### Crystals that contain fluorine: calculated band gaps

For 8 crystals that contain fluorine, the band gaps were calculated with HSE06@PBE in GPAW and are given in the table. The geometries used here come from an earlier relaxation with PBE. The mean atomic mass is fixed by the formula of each crystal.

| crystal | structure | mean atomic mass (u) | band gap (eV) |
|---|---|---|---|
| NaF | rock salt | 20.99 | 8.245 |
| LiGaF4 | R-3m | 25.44 | 6.349 |
| AlGaF6 | R-3 | 26.34 | 8.090 |
| Ca2PF | R-3m | 32.53 | 1.813 |
| Rb3KCl2F2 | Pm | 50.55 | 6.289 |
| KTlSnF6 | P3m1 | 52.91 | 5.988 |
| Tl2SnF6 | P-3m1 | 71.27 | 5.626 |
| Cs4AgF5 | C2/m | 73.45 | 5.010 |

The values of band gap span from 8.245 eV for NaF down to 1.813 eV for Ca2PF. Most crystals with a higher mean atomic mass show a smaller band gap. KTlSnF6 has a higher mean atomic mass than Ca2PF, 52.91 u against 32.53 u. Its band gap is nevertheless larger, 5.988 eV against 1.813 eV.